## Longitudinal speed of sound, elastic constant C12 and elastic constant C33 in crystals that contain tin

Below are longitudinal speed of sound, elastic constant C12 and elastic constant C33 for 13 crystals that contain tin. All values come from PBEsol calculations run in VASP.

| crystal | longitudinal speed of sound (km/s) | C12 (GPa) | C33 (GPa) |
|---|---|---|---|
| ZnGeSn2O6 (R3) | 6.0 | 168.19 | 201.9 |
| SrTi2SnO6 (P4/mmm) | 7.7 | 114.89 | 333.3 |
| WSn2 (P6_222) | 4.5 | 78.50 | 272.7 |
| SnPbO3 (R-3) | 3.1 | 64.92 | 18.4 |
| SnPb2Se2S (I4mm) | 3.6 | 58.85 | 142.1 |
| SnPb2Se3 (I4/mmm) | 3.5 | 57.71 | 140.8 |
| CdSnS2 (R-3m) | 4.4 | 55.02 | 94.7 |
| CuAgSn (I4/mmm) | 3.6 | 53.68 | 164.1 |
| Si3Sn (P-3m1) | 6.0 | 52.60 | 168.1 |
| Ag2HgSnSe4 (I-42m) | 3.3 | 48.55 | 63.9 |
| Sn3SeS2 (P-3m1) | 4.3 | 31.14 | 84.0 |
| Si4SnC5 (I-4m2) | 9.8 | 29.43 | 339.0 |
| Sn2SeS3 (R-3m) | 3.9 | 21.68 | 86.2 |

A higher longitudinal speed of sound tends to come with a higher elastic constant C33. Compare CdSnS2 and CuAgSn. With 4.4 km/s, the longitudinal speed of sound of CdSnS2 is higher than the 3.6 km/s of CuAgSn, yet its elastic constant C33, 94.7 GPa, is lower than 164.1 GPa. The highest elastic constant C33 belongs to Si4SnC5 with 339.0 GPa, the lowest elastic constant C33 to SnPbO3 with 18.4 GPa.